Computed density and volume per atom in crystals that contain selenium

I ran PBEsol calculations in VASP for 15 crystals that contain selenium, and the table gives the resulting density and volume per atom. The mean atomic mass was derived from the formula rather than from the runs.

```
crystal            mean atomic mass (u)  density (g/cm³)  volume per atom (Å³)
Co4Se3S5 (R3)                      52.7            6.268                  14.0
Cu4SeSO2 (P2)                      49.7            5.809                  14.2
Zn3Sn2Se4S (Cm)                    78.2            6.067                  21.4
AlCuSe2 (R3m)                      62.1            4.793                  21.5
Zn7Se6S (Imm2)                     68.8            5.212                  21.9
KInH2Se2 (Pm)                      52.3            3.921                  22.2
Ag2HgSiSe3O (Cm)                   87.2            6.301                  23.0
GaTlSeS (Fmmm)                     96.3            6.625                  24.1
Ca3MgSe4 (Pm-3m)                   57.6            3.943                  24.2
HfSnSe2S2 (Cm)                     86.5            5.911                  24.3
NbAg3Se4 (Ima2)                    91.6            6.009                  25.3
MgPb3Se4 (Pm-3m)                  120.2            7.439                  26.8
Sn3TeSeS2 (P-1)                    89.5            5.458                  27.2
Sn5Te3Se2 (R-3m)                  113.4            6.476                  29.1
Cd4Te2SeS (I-42m)                 102.0            5.613                  30.2
```

There was a general tendency for a larger volume per atom to go with a higher mean atomic mass. One exception was KInH2Se2: its volume per atom was larger than that of Zn3Sn2Se4S (22.2 Å³ against 21.4 Å³), yet its mean atomic mass was lower (52.3 u against 78.2 u).

Calculations of this kind did not show whether all of these crystals can be made, and some of them exist only on paper.